## Calculated elastic constant C12, formation energy and elastic constant C44 for crystals that contain scandium

For 8 crystals that contain scandium, the elastic constant C12, formation energy and elastic constant C44 were computed at the SevenNet-0 level in SevenNet 0.13.0 and are listed here.

| crystal | C12 (GPa) | formation energy (eV/atom) | C44 (GPa) |
|---|---|---|---|
| Sc4HgPb (P-6m2) | 77.23 | −0.38 | 9 |
| Sr2ScTaO6 (P4/mmm) | 78.14 | −3.19 | 63 |
| Sc2Al2SnC2 (R3m) | 94.28 | −0.15 | 23 |
| ScNiGe (P-62m) | 98.10 | −0.81 | 46 |
| Sc2Al2GeC2 (R3m) | 110.61 | −0.12 | 31 |
| ScAl2InN4 (P-42m) | 135.19 | −1.06 | 93 |
| ScGaCdC2 (P-4m2) | 159.03 | 0.66 | 43 |
| ScAlN2 (R-3m) | 225.20 | −1.54 | 115 |

Of the crystals in the table, ScGaCdC2 had the highest formation energy (0.66 eV/atom) and Sr2ScTaO6 the lowest formation energy (−3.19 eV/atom). As a tendency, a higher formation energy went with a lower elastic constant C44 in this table. ScGaCdC2 and Sc4HgPb went against the tendency. The formation energy was higher for ScGaCdC2 (0.66 eV/atom) than for Sc4HgPb (−0.38 eV/atom), while the elastic constant C44 of ScGaCdC2 (43 GPa) was higher than that of Sc4HgPb (9 GPa). The 3 crystals that contain carbon had a mean formation energy of 0.13 eV/atom, the others one of −1.40 eV/atom. Some of these crystals exist only on paper, and calculations of this kind do not tell whether they can be made.